Crystals of space group Amm2, computed shear modulus, formation energy and transverse speed of sound

Calculations with PET-OMat-S in UPET 0.3.1 were carried out for 15 crystals of space group Amm2. The table gives the resulting shear modulus, formation energy and transverse speed of sound.

| crystal | shear modulus (GPa) | formation energy (eV/atom) | transverse speed of sound (km/s) |
|---|---|---|---|
| Ti3Ta2VN6 | 142 | −1.40 | 4.0 |
| Sc2ZrHf5N2 | 63 | −0.72 | 2.5 |
| Th2LaCd3Ir3 | 31 | −0.60 | 1.6 |
| ZrTiVSi3 | 66 | −0.54 | 3.7 |
| VCr3B3C | 202 | −0.44 | 5.7 |
| Cd3CoSe4 | 18 | −0.42 | 1.8 |
| MnCdCu4Sn2S8 | 24 | −0.42 | 2.3 |
| CdHg3TeSeS2 | 13 | −0.23 | 1.4 |
| Al3GaSb4 | 29 | −0.14 | 2.6 |
| Ni2CuAu3Sn2 | 26 | −0.01 | 1.5 |
| RhRu11 | 174 | 0.00 | 3.8 |
| Cu2AgSn | 22 | 0.05 | 1.6 |
| Si7Sn | 50 | 0.08 | 4.1 |
| RbKBaSr5 | 4 | 0.11 | 1.3 |
| Cu5RhMo2 | 44 | 0.25 | 2.1 |

VCr3B3C shows the highest shear modulus, 202 GPa, whereas RbKBaSr5 shows the lowest, 4 GPa. There is a general tendency for the transverse speed of sound to be higher in crystals whose shear modulus is higher. Comparing Th2LaCd3Ir3 with MnCdCu4Sn2S8 gives a counterexample. The shear modulus is higher for Th2LaCd3Ir3 (31 GPa against 24 GPa), while the transverse speed of sound is lower (1.6 km/s against 2.3 km/s).